# Computed band gaps of crystals of space group P4mm that contain oxygen

Below are 8 crystals of space group P4mm that contain oxygen. Their band gaps come from PBEsol0 calculations carried out in VASP 6.6.1. All structures were taken after a relaxation with PBE. The mean atomic mass was obtained from the chemical formula rather than from the calculations.

| crystal | band gap (eV) | mean atomic mass (u) |
|---|---|---|
| PbTiO3 | 3.905 | 60.61 |
| SrTi2PbO6 | 3.957 | 48.65 |
| Ba3SrSc2Nb2O12 | 2.645 | 48.37 |
| SrHfO3 | 5.874 | 62.82 |
| WMoO6 | 1.859 | 46.97 |
| Ba2TiSnO6 | 4.337 | 53.72 |
| MgHfO3 | 4.071 | 50.16 |
| BaSr3Sc2Nb2O12 | 2.790 | 43.40 |

A larger band gap tends to go with a higher mean atomic mass in this table. The tendency does not hold for MgHfO3 and PbTiO3. Although MgHfO3 has the larger band gap, 4.071 eV compared with 3.905 eV, its mean atomic mass of 50.16 u is lower than the 60.61 u of PbTiO3. Of all entries, SrHfO3 has the largest band gap (5.874 eV) and WMoO6 has the smallest (1.859 eV).